The table lists the longitudinal speed of sound and elastic constant C33 of 9 elemental crystals, as calculated with LDA in CP2K.

| crystal | structure | longitudinal speed of sound (km/s) | C33 (GPa) |
|---|---|---|---|
| Si | diamond | 8.81 | 164 |
| Si | I4/mmm | 8.21 | 197 |
| Si | R-3 | 8.19 | 155 |
| Co | hcp | 6.71 | 497 |
| Al | hcp | 6.13 | 112 |
| Ge | I4_1/amd | 5.18 | 129 |
| Ge | I4/mmm | 4.76 | 147 |
| Se | P3_221 | 3.61 | 116 |
| Te | P3_221 | 3.33 | 89 |

Si (diamond) has the highest longitudinal speed of sound of the table, 8.81 km/s, and Te the lowest, 3.33 km/s. The elastic constant C33 mostly increases along with the longitudinal speed of sound. This does not hold for Si (diamond) and Co. The longitudinal speed of sound of Si (diamond) is higher, 8.81 km/s against 6.71 km/s, while its elastic constant C33 is lower, 164 GPa against 497 GPa. Al and Ge (I4/mmm) also run counter to the tendency, since for Al a higher longitudinal speed of sound (6.13 km/s vs. 4.76 km/s for Ge (I4/mmm)) is accompanied by a lower elastic constant C33 (112 GPa vs. 147 GPa for Ge (I4/mmm)). The mean longitudinal speed of sound is 8.40 km/s for the 3 crystals that contain silicon and 4.95 km/s for all others in the table.